### Calculated density of states near the Fermi level and work function, films with (110) faces

The table lists density of states near the Fermi level and work function for 19 films with (110) faces. I calculated all values with LDA in GPAW. The geometries come from an earlier r2SCAN relaxation.

| crystal | crystal structure | film | DOS within 0.2 eV of the Fermi level (states/eV per atom) | work function (eV) |
|---|---|---|---|---|
| HfNbC2(110) | P4/mmm | 9.1 Å | 0.2 | 3.90 |
| TaC(110) | zinc blende | 17.0 Å | 0.4 | 4.39 |
| Al2RhIr(110) | P4/mmm | 6.3 Å | 0.5 | 5.15 |
| W6C5(110) | C2/m | 13.1 Å | 0.4 | 4.61 |
| TiRu(110) | CsCl type | 12.9 Å | 0.6 | 4.72 |
| ScH2(110) | fluorite | 5.0 Å | 0.4 | 2.71 |
| AuSn(110) | CsCl type | 7.4 Å | 0.5 | 4.68 |
| Al3Cu2Ag(110) | P2/m | 9.5 Å | 0.3 | 4.52 |
| NiPdSi2(110) | Pmm2 | 6.8 Å | 0.3 | 5.05 |
| SnAs(110) | rock salt | 16.2 Å | 0.4 | 4.68 |
| MgGaNi2(110) | Heusler | 8.3 Å | 0.5 | 4.48 |
| Ta3Ru(110) | P4/mmm | 9.0 Å | 1.0 | 4.77 |
| WSi2(110) | I4/mmm | 11.3 Å | 0.5 | 4.58 |
| NbAlRu2(110) | P4/mmm | 8.7 Å | 0.6 | 4.83 |
| VWSi4(110) | C2/m | 11.7 Å | 0.5 | 5.13 |
| Mo(110) | bcc | 15.5 Å | 0.8 | 4.83 |
| TiMoN(110) | I4_1md | 7.4 Å | 0.9 | 3.82 |
| Sc6As2S(110) | C2/m | 10.6 Å | 1.4 | 3.54 |
| Cd(110) | I4/mmm | 13.6 Å | 0.3 | 4.23 |

Of all entries, Al2RhIr(110) has the largest work function (5.15 eV) and ScH2(110) the smallest (2.71 eV). In this table the density of states near the Fermi level does not follow the work function in any clear way.